## Calculated longitudinal speed of sound, volume per atom and formation energy for crystals of four elements

Below are 9 crystals of four elements with their longitudinal speed of sound, volume per atom and formation energy. All values were calculated in UPET 0.3.1 at the PET-MAD-S 1.6 level.

<table>
<tr><th>crystal</th><th>structure</th><th>longitudinal speed of sound (km/s)</th><th>volume per atom (Å³)</th><th>formation energy (eV/atom)</th></tr>
<tr><td>Al2InBi2As</td><td>Cm</td><td>3.71</td><td>30.597</td><td>-0.1598</td></tr>
<tr><td>KAgSnF6</td><td>F-43m</td><td>3.85</td><td>18.482</td><td>-2.4919</td></tr>
<tr><td>NaSc2AgSe4</td><td>P4/mmm</td><td>5.22</td><td>21.535</td><td>-1.4059</td></tr>
<tr><td>AlGa2As2N</td><td>I-4m2</td><td>5.69</td><td>18.451</td><td>-0.2940</td></tr>
<tr><td>In4B4As3P5</td><td>Pmm2</td><td>5.72</td><td>18.670</td><td>0.0123</td></tr>
<tr><td>HfTiVN3</td><td>P3m1</td><td>7.02</td><td>9.995</td><td>-1.7028</td></tr>
<tr><td>YSc3Al2N6</td><td>Cm</td><td>8.40</td><td>11.378</td><td>-1.7705</td></tr>
<tr><td>TiVMoSi6</td><td>P2</td><td>8.48</td><td>13.100</td><td>-0.4673</td></tr>
<tr><td>Ti2VCN2</td><td>C2</td><td>9.28</td><td>9.440</td><td>-1.4785</td></tr>
</table>

Where the volume per atom is larger, the longitudinal speed of sound tends to be lower. TiVMoSi6 goes against this: its volume per atom is larger than that of HfTiVN3 (13.100 Å³ against 9.995 Å³), yet its longitudinal speed of sound of 8.48 km/s is higher than the 7.02 km/s of HfTiVN3. Split by whether they contain vanadium: 3 crystals do, with a mean longitudinal speed of sound of 8.26 km/s, and the rest average 5.43 km/s. Calculations of this kind say nothing about whether each crystal can actually be made, and some of them are known only on paper.